This table collects calculated values for 9 point defects in crystals that contain germanium. The properties shown are outward shift of the neighbours and defect formation energy, and every value comes from PBEsol calculations in VASP 6.6.1.

```
crystal	crystal structure	defect	mean outward shift of neighbours (Å)	defect formation energy (eV)
Si3GeO8	C2/m	Si vacancy (site 1 of 2), cell of 35 atoms	0.126	14.479
ZnGeAs2	I-42d	Zn vacancy, cell of 31 atoms	-0.295	1.930
Hf2GeSnO8	Pmmm	O vacancy (site 1 of 6), cell of 23 atoms	-0.142	4.096
W4Si5Ge3	Pm	Si-on-W antisite (site 1 of 4), cell of 24 atoms	0.016	4.149
WSiGe	P4/nmm	Ge vacancy, cell of 23 atoms	-0.055	1.689
GeSiC2	R3m	Ge-on-C antisite (next to 1 Ge and 3 Si), cell of 28 atoms	0.271	3.006
MoSiGe	I4mm	Ge vacancy, cell of 26 atoms	-0.022	2.751
Si4Ge2SnC3	P3m1	C-on-Ge antisite (site 1 of 2), cell of 30 atoms	-0.335	-0.883
Si2GeN4	Pm	N vacancy (site 7 of 8), cell of 27 atoms	-0.129	2.583
```

Of all the crystals in the table, the Ge-on-C antisite in GeSiC2 has the largest outward shift of the neighbours, at 0.271 Å, and the C-on-Ge antisite in Si4Ge2SnC3 has the smallest outward shift of the neighbours, at -0.335 Å. As a rule, crystals with a larger outward shift of the neighbours also have a higher defect formation energy, though the rule does not hold in every case. The Ge vacancy in WSiGe does not follow this pattern. Its outward shift of the neighbours of -0.055 Å is larger than the -0.142 Å of the O vacancy in Hf2GeSnO8, yet its defect formation energy, 1.689 eV, is lower than that of the O vacancy in Hf2GeSnO8 (4.096 eV).

The defects here are neutral, and their energies are given for atoms exchanged with the pure elements.